Table: transverse speed of sound, Poisson's ratio and bulk modulus for crystals of two elements

Below are calculated transverse speed of sound, Poisson's ratio and bulk modulus for 8 crystals of two elements. The method throughout is WC, and the code is SIESTA 5.4.2.

\begin{tabular}{lrrr}
\hline
crystal & transverse speed of sound (km/s) & Poisson's ratio & bulk modulus (GPa) \\
\hline
MgTe (NiAs type) & 2.24 & 0.292 & 49.7 \\
GeSn (zinc blende) & 2.36 & 0.256 & 52.0 \\
AlSb (Pa-3) & 2.59 & 0.262 & 54.5 \\
SiGe (P-6m2) & 3.71 & 0.225 & 78.9 \\
Al2S3 (R-3c) & 4.45 & 0.264 & 101.4 \\
ScN (rock salt) & 6.19 & 0.188 & 212.6 \\
SiC (wurtzite) & 7.63 & 0.171 & 218.9 \\
GaN (rock salt) & 4.81 & 0.217 & 239.8 \\
\hline
\end{tabular}

- The Poisson's ratio ranges from 0.171 for SiC up to 0.292 for MgTe.
- The Poisson's ratio and the transverse speed of sound mostly move in opposite directions here, with a few crystals out of step.
- Take Al2S3 (Poisson's ratio 0.264, transverse speed of sound 4.45 km/s) and GeSn (Poisson's ratio 0.256, transverse speed of sound 2.36 km/s). The first has the higher Poisson's ratio, but its transverse speed of sound is higher, which goes against the trend.